## Band gap, bulk modulus, estimated Vickers hardness and density for a set of crystals of space group Pmm2

We report calculated band gap, bulk modulus, estimated Vickers hardness and density for 12 crystals of space group Pmm2. Calculations used LDA in CP2K.

| crystal | band gap (eV) | bulk modulus (GPa) | estimated Vickers hardness (GPa) | density (g/cm³) |
|---|---|---|---|---|
| SiGe2Sn | 0.000 | 68.0 | 7.0 | 5.1 |
| AlGaIn2Sb2As2 | 0.000 | 56.6 | 4.4 | 5.4 |
| In4Sb3P | 0.000 | 51.0 | 3.7 | 5.7 |
| In3BAs2P2 | 0.000 | 73.8 | 4.5 | 5.3 |
| GaIn3Sb2As2 | 0.000 | 54.1 | 3.9 | 5.7 |
| AlGaIn2Sb4 | 0.157 | 50.9 | 4.1 | 5.5 |
| GaInAsP | 0.221 | 71.5 | 5.8 | 5.1 |
| Si7Sn | 0.278 | 87.9 | 8.9 | 3.1 |
| SiGe | 0.361 | 85.6 | 9.3 | 4.1 |
| Si7Ge | 0.461 | 94.2 | 9.8 | 2.8 |
| Al4SbAsP2 | 0.531 | 75.2 | 6.4 | 3.4 |
| Al3BAs2P2 | 0.578 | 92.5 | 8.1 | 3.4 |

- Among the listed crystals, estimated Vickers hardness is highest for Si7Ge (9.8 GPa) and lowest for In4Sb3P (3.7 GPa).
- A higher estimated Vickers hardness is mostly accompanied by a lower density.
- SiGe deviates from this trend: its estimated Vickers hardness (9.3 GPa) exceeds that of Al4SbAsP2 (6.4 GPa), yet its density (4.1 g/cm³) is higher than that of Al4SbAsP2 (3.4 g/cm³).
- For the subset of 6 crystals that contain indium, the mean estimated Vickers hardness is 4.4 GPa. For the remaining crystals it is 8.2 GPa.

LDA typically gives volumes slightly smaller than measured, and hence densities slightly too high.